We ran GAM calculations in VASP for 7 crystals that contain hydrogen. The table shows the resulting minimum direct gap, mean nearest-neighbour distance, density and formation energy.

| crystal | minimum direct gap (eV) | mean nearest-neighbour distance (Å) | density (g/cm³) | formation energy (eV/atom) |
|---|---|---|---|---|
| Na2InH4O4F | 3.13 | 1.3653 | 2.62 | -1.3943 |
| Na2InH4ClO4 | 3.38 | 1.4177 | 2.63 | -1.2845 |
| Na2InH4BrO4 | 3.10 | 1.4359 | 2.95 | -1.2598 |
| Na2InH4IO4 | 2.87 | 1.4598 | 3.18 | -1.2111 |
| MgHF | 1.64 | 2.1283 | 2.47 | -1.5376 |
| CaHF | 2.78 | 2.3842 | 2.39 | -2.1154 |
| SrHF | 2.83 | 2.5498 | 3.49 | -2.1246 |

Na2InH4ClO4 has the largest minimum direct gap here (3.38 eV). MgHF has the smallest (1.64 eV). In this table, the minimum direct gap tends to drop as the mean nearest-neighbour distance rises.

SrHF and MgHF go against this tendency. SrHF has the larger mean nearest-neighbour distance (2.5498 Å against 2.1283 Å), but its minimum direct gap is larger (2.83 eV against 1.64 eV). In the series Na2InH4ClO4 3.38 eV, Na2InH4BrO4 3.10 eV, Na2InH4IO4 2.87 eV, each heavier element gives a smaller value of minimum direct gap.